Calculations with PBEsol in VASP 6.6.1 were carried out for 8 crystals that contain tellurium, and the resulting heat capacity at 300 K, longitudinal speed of sound and basal-plane thermal expansion coefficient at 300 K are collected in the table.

\begin{tabular}{lrrr}
\hline
crystal & isobaric heat capacity at 300 K (J/(K·mol of atoms)) & longitudinal speed of sound (km/s) & basal-plane thermal expansion coefficient at 300 K (×10⁻⁶/K) \\
\hline
BeTe (wurtzite) & 21 & 4.71 & 7.4 \\
MgZn2TeS2 (P3m1) & 23 & 4.70 & 7.6 \\
ZnTe (wurtzite) & 24 & 3.78 & 7.9 \\
GeTe (R3m) & 25 & 3.73 & 16.7 \\
KCuTe (P6\_3/mmc) & 25 & 3.65 & 10.5 \\
RbYTe2 (R-3m) & 25 & 3.29 & 14.3 \\
MgPbTeSe (R3m) & 25 & 3.59 & 17.5 \\
LuTlTe2 (R-3m) & 25 & 2.86 & 14.2 \\
\hline
\end{tabular}

Where a crystal has a higher longitudinal speed of sound than another, its heat capacity at 300 K is in most cases lower. In terms of longitudinal speed of sound, BeTe comes out on top with 4.71 km/s, and LuTlTe2 at the bottom with 2.86 km/s.